Calculated values (HSE06, the unnamed code) of the distance to the site's neighbours and density of states near the Fermi level are tabulated for 13 point defects in crystals that contain titanium.

```
crystal   crystal structure                      defect  mean distance to neighbours (Å)  DOS within 0.4 eV of the Fermi level (states/eV per atom)
Ti10Ga6C              P-31m                       5% Ta                           2.6960                                                       0.58
Ti5Se4                 I4/m   S-doped, cell of 27 atoms                           2.4928                                                       0.54
Ti2In5               P4/mbm  Cd-doped, cell of 28 atoms                           3.0538                                                       0.51
Ti2Pd                I4/mmm  Au-doped, cell of 27 atoms                           2.7638                                                       0.51
TiCr2           cubic Laves  Nb-doped, cell of 24 atoms                           2.8558                                                       0.38
Ti2N               I4_1/amd                     12.5% V                           1.9771                                                       0.35
HfTi4N4                I4/m  Bi-doped, cell of 36 atoms                           2.4263                                                       0.33
TiPt3              P6_3/mmc                    8.33% Au                           2.7867                                                       0.31
TiN               rock salt  Si-doped, cell of 54 atoms                           1.9396                                                       0.31
TiPd3              P6_3/mmc                    2.78% Au                           2.7813                                                       0.30
Ti2O              CdI2 type  Mo-doped, cell of 27 atoms                           2.2178                                                       0.30
TiAl3                I4/mmm                       25% V                           2.7605                                                       0.28
TiSi2                  Fddd                    12.5% Mg                           2.7744                                                       0.28
```

No clear relation between the density of states near the Fermi level and the distance to the site's neighbours is seen in this table. The 3 crystals that contain nitrogen have a mean distance to the site's neighbours of 2.1143 Å, the others one of 2.7183 Å. The distance to the site's neighbours of Cd-doped Ti2In5, 3.0538 Å, is the largest distance to the site's neighbours in the table. At the other end stands Si-doped TiN with 1.9396 Å.